## Band gap, mean nearest-neighbour distance, density and lattice parameter c for crystals with the wurtzite structure

Each row is one of 9 crystals with the wurtzite structure. The columns hold band gap, mean nearest-neighbour distance, density and lattice parameter c. The values come from rev-vdW-DF2 calculations run in Quantum ESPRESSO 7.5.

```
crystal  band gap (eV)  mean nearest-neighbour distance (Å)  density (g/cm³)  c (Å)
HS               0.000                               1.3634             2.09  6.786
BN               5.234                               1.5654             3.46  4.221
BP               1.035                               1.9620             2.96  5.303
SnO              1.213                               2.2156             5.54  5.479
BeSe             3.263                               2.2343             4.24  6.009
AsS              0.000                               2.3168             3.64  5.145
HgF              0.000                               2.4300            10.33  8.194
GaAs             0.238                               2.4610             5.21  6.619
SnSe             0.714                               2.8527             4.83  6.143
```

Crystals with a higher density mostly have a larger mean nearest-neighbour distance as well. SnO and AsS are one exception to this. The density of SnO is higher (5.54 g/cm³ against 3.64 g/cm³). Its mean nearest-neighbour distance is smaller (2.2156 Å against 2.3168 Å). The mean nearest-neighbour distance ranges from 1.3634 Å for HS to 2.8527 Å for SnSe.